For 14 crystals that contain magnesium we have calculated the band gap and effective electron mass with SCAN, and the runs were done in VASP. The results are tabulated below. The geometries used here come from an earlier relaxation with r2SCAN.

| crystal | band gap (eV) | electron mass (mₑ) |
|---|---|---|
| MgSO4 (Cmcm) | 6.554 | 0.490 |
| Mg2SnF6 (P-62m) | 4.428 | 0.619 |
| LaLuMgO4 (Aem2) | 4.419 | 1.210 |
| Mg3SeS2 (Cm) | 3.658 | 0.259 |
| LaMgAlO4 (Aem2) | 3.119 | 0.473 |
| Mg5Te4S (I-4m2) | 2.733 | 0.254 |
| Mg5TeSeS3 (Imm2) | 2.327 | 0.272 |
| MgAl2SnO6 (R32) | 2.221 | 0.355 |
| Mg2Zn3O5 (Cm) | 2.028 | 0.271 |
| MgZn4O5 (I-4m2) | 1.478 | 0.226 |
| MgZn2HgTe4 (P-4m2) | 0.937 | 0.086 |
| MgZn2PbTe4 (P-4m2) | 0.935 | 0.246 |
| MgZnCd2O4 (Pm) | 0.877 | 0.181 |
| MgZn2CdO4 (R3m) | 0.717 | 0.200 |

Effective electron mass and band gap broadly go together here: a larger effective electron mass usually comes with a larger band gap. Compare MgAl2SnO6 and Mg3SeS2. Although MgAl2SnO6 has the larger effective electron mass (0.355 mₑ, with 0.259 mₑ for Mg3SeS2), its band gap is smaller, at 2.221 eV against 3.658 eV.

For band gap, the extremes are MgSO4 at 6.554 eV and MgZn2CdO4 at 0.717 eV, the former being the largest and the latter the smallest in the set. Averaged over the 6 crystals that contain zinc, the band gap is 1.162 eV. For the remainder the average is 3.682 eV.